## Computed density, mean nearest-neighbour distance and shear modulus of crystals of space group Pmm2 that contain nickel

For 7 crystals of space group Pmm2 that contain nickel, the table gives the density, mean nearest-neighbour distance and shear modulus calculated with SevenNet-0 in SevenNet.

```
crystal      density (g/cm³)  mean nearest-neighbour distance (Å)  shear modulus (GPa)
MnCo2Ni                8.806                                2.455                53.43
Mn2NiCuBiSb            8.167                                2.612                22.38
VMnNi6                 8.578                                2.489                65.08
Al6Ni3Rh2Ru            6.906                                2.536                39.41
Al6CoNi3Rh2            6.631                                2.516                34.32
Co2Ni2PdPt3           14.338                                2.580                65.72
CoNi2Cu                8.947                                2.451                58.73
```

As a rule, a higher shear modulus goes with a higher density in this table, though not in every case. Not every pair follows this. For VMnNi6, the shear modulus is higher than for MnCo2Ni (65.08 GPa against 53.43 GPa), but the density is lower (8.578 g/cm³ against 8.806 g/cm³). Shear modulus ranges from 22.38 GPa for Mn2NiCuBiSb to 65.72 GPa for Co2Ni2PdPt3. For VMnNi6, shear modulus is 65.08 GPa and density is 8.578 g/cm³. For Co2Ni2PdPt3, shear modulus is nearly the same at 65.72 GPa, while density is clearly different at 14.338 g/cm³. Some of these crystals exist only on paper, and calculations like these cannot show whether all of them can be made.